**Calculated minimum direct gaps for crystals that contain scandium**

This table collects calculated minimum direct gaps for 13 crystals that contain scandium. The method throughout is MS2, and the program is GPAW 26.7.0. Before these calculations, the structures had been relaxed with another method, PBE. The mean atomic mass listed here follows from the formula alone and is not an output of the calculations.

```
crystal    structure  mean atomic mass (u)  minimum direct gap (eV)
ScAlN2          P3m1                    25                    3.509
ScAlN2           R3m                    25                    3.333
ScAl2GaN4         Cm                    28                    3.315
Sc2AlBN4          Cm                    23                    2.680
Sc2GaInO6      P-6m2                    37                    2.612
ScN         P6_3/mmc                    29                    1.514
ScInCu2O4      P-3m1                    44                    1.347
ScBiO3          P3m1                    60                    1.279
YSc2InN4        Cmmm                    44                    1.124
SrSc2Si2        P4mm                    47                    0.910
ScInN2        P4/mmm                    47                    0.870
CaSc2Si2        P4mm                    37                    0.739
Sc2GaInN4       Cmmm                    41                    0.628
```

Broadly, the mean atomic mass moves against the minimum direct gap: a larger minimum direct gap mostly goes with a lower mean atomic mass. Compare ScBiO3 with Sc2GaInN4: the minimum direct gap of ScBiO3 is larger (1.279 eV against 0.628 eV), while its mean atomic mass is higher (60 u against 41 u). This runs against the tendency.

The calculations say nothing about whether each of these crystals can actually be made, and some of them exist only on paper.